# Calculated volume per atom and formation energy of crystals of space group P4/mmm

The volume per atom and formation energy of 9 crystals of space group P4/mmm in this table come from PBE calculations in VASP 6.6.1. The atomic mass column is taken from the chemical formula alone.

| crystal | mean atomic mass (u) | volume per atom (Å³) | formation energy (eV/atom) |
|---|---|---|---|
| Cu6AuSn | 87.12 | 14.08 | 0.003 |
| Tm3GaCo3Hg8 | 157.20 | 20.62 | -0.060 |
| Al5AuW2 | 87.44 | 15.67 | -0.066 |
| WSiGe | 94.85 | 14.55 | -0.100 |
| InNi6As | 67.74 | 12.31 | -0.138 |
| TaNb3Co12 | 72.93 | 11.96 | -0.192 |
| ZrTi3Co4 | 58.82 | 14.02 | -0.350 |
| HfGa5Co | 83.72 | 16.21 | -0.352 |
| Ba2Ti3PbO9 | 51.30 | 12.84 | -2.848 |

The volume per atom is largest for Tm3GaCo3Hg8, at 20.62 Å³, and smallest for TaNb3Co12, at 11.96 Å³. A higher mean atomic mass is mostly found in crystals whose volume per atom is larger.

The trend fails for ZrTi3Co4 against TaNb3Co12. Volume per atom: 14.02 Å³ and 11.96 Å³. Mean atomic mass: 58.82 u and 72.93 u. So ZrTi3Co4 has the larger volume per atom, yet its mean atomic mass is lower. HfGa5Co and WSiGe likewise go against the tendency. The volume per atom of HfGa5Co is larger (16.21 Å³ against 14.55 Å³), and still its mean atomic mass is lower (83.72 u against 94.85 u).